**Crystals of space group P-4m2 compared by volume per atom and minimum optical phonon frequency**

For 21 crystals of space group P-4m2, the volume per atom and minimum optical phonon frequency were calculated with r2SCAN, using GPAW 26.7.0. The results are collected in the table that follows. The mean atomic mass in the table is not a result of the calculations. It follows directly from the chemical formula.

```
crystal   volume per atom (Å³)  min. optical phonon at Γ (cm⁻¹)  mean atomic mass (u)
KInSe2                  34.756                               38                 77.97
InAlSb2                 32.062                               54                 96.33
ZnCdTe2                 31.514                               46                108.25
CdPbS2                  30.119                               39                 95.93
HgCdSe2                 29.262                               21                117.74
GaIn5As6                27.394                               39                 91.11
Ge3Pb                   27.012                               50                106.27
CdHgS2                  25.806                               29                 94.28
Ge3Sn                   25.720                               67                 84.15
ZnCdSe2                 25.517                               54                 83.93
InCuSe2                 24.613                               52                 84.08
GaBSb2                  23.020                               80                 81.01
SiGe3                   22.143                               95                 61.49
Si7Sn                   21.782                               84                 39.41
Ga2AsP                  21.688                               93                 61.34
Li2CrSe2                21.305                              100                 44.76
Si3Ge                   20.822                              132                 39.22
GaBAs2                  18.038                              119                 57.59
Si3C                    14.775                              205                 24.07
TaSiC2                  12.379                              201                 58.26
MoSiC2                  11.739                              214                 37.01
```

- Of all the entries, MoSiC2 shows the highest minimum optical phonon frequency and HgCdSe2 the lowest: 214 cm⁻¹ against 21 cm⁻¹.
- Crystals with a higher minimum optical phonon frequency tend, on the whole, to have a smaller volume per atom.
- One departure from the rule concerns InAlSb2 and CdHgS2. Although InAlSb2 has the higher minimum optical phonon frequency (54 cm⁻¹, compared with 29 cm⁻¹), its volume per atom of 32.062 Å³ is larger than the 25.806 Å³ of CdHgS2.
- A mean minimum optical phonon frequency of 207 cm⁻¹ is found for the 3 entries that contain carbon, compared with 66 cm⁻¹ for the rest.